The table lists the Poisson's ratio and Young's modulus of 18 crystals that contain arsenic, calculated with PBEsol in VASP.

| crystal | structure | Poisson's ratio | Young's modulus (GPa) |
|---|---|---|---|
| Ga2In2Sb3As | Pmm2 | 0.281 | 65 |
| Be2SiSnSbAs3 | P1 | 0.234 | 109 |
| AlIn3Sb3As | R3m | 0.295 | 58 |
| Ga5SbAs2P2 | I-4m2 | 0.247 | 108 |
| NaMnAs | P4/nmm | 0.217 | 71 |
| In2BiAs | P-4m2 | 0.325 | 46 |
| Mg6Sb3As | Cm | 0.359 | 39 |
| Al2GaIn2As5 | R3m | 0.277 | 86 |
| Na2MgZnAs2 | P-4m2 | 0.251 | 58 |
| Y4AsPSe3 | P-6m2 | 0.389 | 40 |
| Al3In2As5 | Imm2 | 0.278 | 86 |
| Mg4AsBr4Cl | P-6 | 0.352 | 27 |
| Ba2Ag2BiAs | P-6m2 | 0.252 | 67 |
| Al3Ga2As3P2 | Imm2 | 0.262 | 110 |
| Y4As2S3 | P-6m2 | 0.300 | 83 |
| Al4As3P | P-4m2 | 0.271 | 104 |
| Y4As2Se3 | P-6m2 | 0.332 | 61 |
| Al2GaBAs4 | P-42m | 0.250 | 124 |

Where the Poisson's ratio is higher, the Young's modulus is mostly lower. Al3Ga2As3P2 and NaMnAs go against this tendency. The Poisson's ratio of Al3Ga2As3P2 is higher (0.262 against 0.217), yet its Young's modulus is higher: 110 GPa against 71 GPa. Splitting the table gives a mean Poisson's ratio of 0.340 for the 3 crystals that contain yttrium and 0.277 for all others. Although their Poisson's ratios are close (0.247 for Ga5SbAs2P2, 0.251 for Na2MgZnAs2), the Young's modulus of Ga5SbAs2P2 is 108 GPa and that of Na2MgZnAs2 is 58 GPa. Of all entries, Y4AsPSe3 has the highest Poisson's ratio (0.389) and NaMnAs the lowest (0.217).